## Computed maximum gap near the Fermi level and maximum atomic spin moment across point defects in crystals that contain fluorine

Set: 13 point defects in crystals that contain fluorine. Quantities: maximum gap near the Fermi level and maximum atomic spin moment. Source: HSE06@PBE calculations in GPAW. Relaxation of the structures preceded these runs and used r2SCAN.

| crystal | crystal structure | defect | max. gap near the Fermi level (eV) | max. spin moment of an atom (μB) |
|---|---|---|---|---|
| PbF2 | Pnma | F vacancy (3-fold site), cell of 23 atoms | 3.42 | 0.12 |
| BaBrF | P4/nmm | Se-doped, cell of 24 atoms | 3.50 | 0.34 |
| K2NaAlF6 | Fm-3m | Al vacancy, cell of 39 atoms | 5.44 | 0.37 |
| Cs3AlF6 | Fm-3m | Al vacancy, cell of 39 atoms | 5.96 | 0.30 |
| BeF2 | P3_121 | O-doped, cell of 27 atoms | 5.10 | 0.52 |
| BaAlBO3F2 | P-62c | Al vacancy, cell of 47 atoms | 5.29 | 0.42 |
| Y2PF3 | Cmmm | Si-doped, cell of 24 atoms | 1.49 | 0.21 |
| BaSr3F8 | Pm-3m | H interstitial, cell of 25 atoms | 5.18 | 0.26 |
| SrF2 | fluorite | In-doped, cell of 24 atoms | 4.78 | 0.34 |
| HfSF2 | P4/mmm | F vacancy, cell of 31 atoms | 1.43 | 0.17 |
| InBF4 | Pnma | F vacancy (site 2 of 3), cell of 23 atoms | 2.29 | 0.12 |
| Cs2IF | P4/mbm | S-doped, cell of 32 atoms | 2.14 | 0.42 |
| LiF | rock salt | Li interstitial, cell of 33 atoms | 8.81 | 0.07 |

Of all entries, the Li interstitial in LiF shows the largest maximum gap near the Fermi level, 8.81 eV. At the other end is the F vacancy in HfSF2, with 1.43 eV. No clear trend links the maximum atomic spin moment to the maximum gap near the Fermi level here. The maximum gap near the Fermi level hardly separates O-doped BeF2 (5.10 eV) from the H interstitial in BaSr3F8 (5.18 eV). The maximum atomic spin moment does, at 0.52 μB and 0.26 μB.